Calculated with PBE in CP2K: Debye temperature, elastic constant C44 and minimum optical phonon frequency for 8 crystals that contain silicon.

```
crystal      structure  elastic Debye temperature (K)  C44 (GPa)  min. optical phonon at Γ (cm⁻¹)
SiSn2Pb            R3m                          191.8      19.47                               35
HfSiO4           F-43m                          307.5      28.86                               16
MoSi2           P6_222                          680.2     143.42                              195
HfSiC2            P3m1                          421.8      46.56                              164
RuSi             P2_13                          491.8     134.25                              158
SiO2            P3_121                          407.2      39.63                              121
MnAlCoSi         F-43m                          641.4     127.72                              244
CoPtSi    half-Heusler                          352.7      54.88                              222
```

Elastic constant C44 is highest for MoSi2 (143.42 GPa) and lowest for SiSn2Pb (19.47 GPa). On the whole, Debye temperature follows elastic constant C44: the higher the elastic constant C44, the higher the Debye temperature, with exceptions. RuSi and MnAlCoSi go against this: RuSi has the higher elastic constant C44 (134.25 GPa against 127.72 GPa) but the lower Debye temperature (491.8 K against 641.4 K).